Using the unnamed code with r2SCAN, we calculated the maximum shift of a host atom and defect formation energy of 16 copper interstitials. The results are tabulated here.

```
crystal     crystal structure                             defect  max. shift of a host atom (Å)  defect formation energy (eV)
Th2Cu                  I4/mcm  Cu interstitial, cell of 25 atoms                          0.827                           1.6
MgAlInO4                  R3m  Cu interstitial, cell of 29 atoms                          0.609                           4.8
Sc2GaInO6                  R3  Cu interstitial, cell of 41 atoms                          0.306                           4.8
ScInO3                    R3c  Cu interstitial, cell of 41 atoms                          0.293                           4.3
Ga3InSb3As               Amm2  Cu interstitial, cell of 33 atoms                          0.173                           1.4
Al2S3                      Cc  Cu interstitial, cell of 31 atoms                          0.126                           2.2
GaBi              zinc blende  Cu interstitial, cell of 33 atoms                          0.124                           1.3
SnC                       R3m  Cu interstitial, cell of 33 atoms                          0.121                           2.6
AlBSb2                    R3m  Cu interstitial, cell of 29 atoms                          0.102                           1.6
Al2GaAs2P                  Cm  Cu interstitial, cell of 37 atoms                          0.093                           2.2
SnTe2                   Fd-3m  Cu interstitial, cell of 25 atoms                          0.086                          −0.2
Al4Ga3AsP6                R3m  Cu interstitial, cell of 57 atoms                          0.069                           2.1
Si                    diamond  Cu interstitial, cell of 55 atoms                          0.058                           1.7
ThSO                   P4/nmm  Cu interstitial, cell of 25 atoms                          0.054                           2.2
SiGe3                   P-4m2  Cu interstitial, cell of 33 atoms                          0.051                           2.1
Ge                   P6_3/mmc  Cu interstitial, cell of 49 atoms                          0.034                           2.0
```

Among the 4 crystals that contain oxygen, the mean defect formation energy is 4.0 eV. For all others it is 1.7 eV. We see no systematic dependence of maximum shift of a host atom on defect formation energy here.